The distance to the site's neighbours, change in volume per atom and maximum gap near the Fermi level of 10 point defects in crystals that contain indium are tabulated below. I obtained them from calculations with PBE, carried out in VASP 6.6.1.

```
crystal,crystal structure,defect,mean distance to neighbours (Å),change in volume (%),max. gap near the Fermi level (eV)
Sc3InN4,I4/mmm,"Ti-doped, cell of 32 atoms",2.1720,-1.19,0.582
LiInO2,I4_1/amd,"Sn-doped, cell of 32 atoms",2.1359,1.80,1.412
Ga5InN6,R3,"P-doped, cell of 24 atoms",2.3060,5.07,0.971
InCu7O4,C2/m,"Mg-doped, cell of 24 atoms",1.9466,-0.41,0.434
VInO4,Cmcm,25% Sn,2.1894,0.66,2.435
Al3InAs3P,R3m,"S-doped, cell of 48 atoms",2.4888,-0.04,0.580
Al3GaIn2N6,P3m1,"Zn-doped, cell of 48 atoms",2.0544,-0.06,1.091
Cs2InAgBr6,I4/mmm,"Se-doped, cell of 30 atoms",2.5245,6.69,0.349
Ga3InN4,P3m1,"Si-doped, cell of 32 atoms",1.8255,-0.44,0.348
Al2InN3,Cmc2_1,"Cd-doped, cell of 24 atoms",2.2296,0.31,1.294
```

Change in volume per atom and distance to the site's neighbours broadly move together. Most crystals with a larger change in volume per atom also have a larger distance to the site's neighbours. An example against the trend: Sn-doped LiInO2 has a larger change in volume per atom than S-doped Al3InAs3P, 1.80 % compared with −0.04 %, and still a smaller distance to the site's neighbours, 2.1359 Å compared with 2.4888 Å. Of all entries, Se-doped Cs2InAgBr6 shows the largest change in volume per atom (6.69 %), while Ti-doped Sc3InN4 shows the smallest change in volume per atom (−1.19 %).